Densities of states near the Fermi level of crystals that contain tin

This table covers 9 crystals that contain tin. The columns give densities of states near the Fermi level, calculated with r2SCAN+D3(BJ) in GPAW 26.7.0. These calculations start from structures relaxed with another method, r2SCAN. The mean atomic mass follows directly from the formula. It was not calculated.

| crystal | structure | DOS within 0.2 eV of the Fermi level (states/eV per atom) | mean atomic mass (u) |
|---|---|---|---|
| Li2Sn | antifluorite | 0.626 | 44.20 |
| GeSn | NiAs type | 0.484 | 95.67 |
| InCu3Ag2Sn2 | Pm | 0.325 | 94.83 |
| AuSn | NiAs type | 0.317 | 157.84 |
| SnPb | P-6m2 | 0.141 | 162.95 |
| Ge3Sn | P3m1 | 0.045 | 84.15 |
| GeSn | wurtzite | 0.018 | 95.67 |
| GeSn | zinc blende | 0.014 | 95.67 |
| Si2GeSn5 | Cm | 0.012 | 90.29 |

In this table, the density of states near the Fermi level does not follow the mean atomic mass in any clear way. Compare InCu3Ag2Sn2 and GeSn (zinc blende). The mean atomic mass is 94.83 u and 95.67 u, nearly equal. The density of states near the Fermi level is 0.325 states/eV per atom and 0.014 states/eV per atom, clearly different.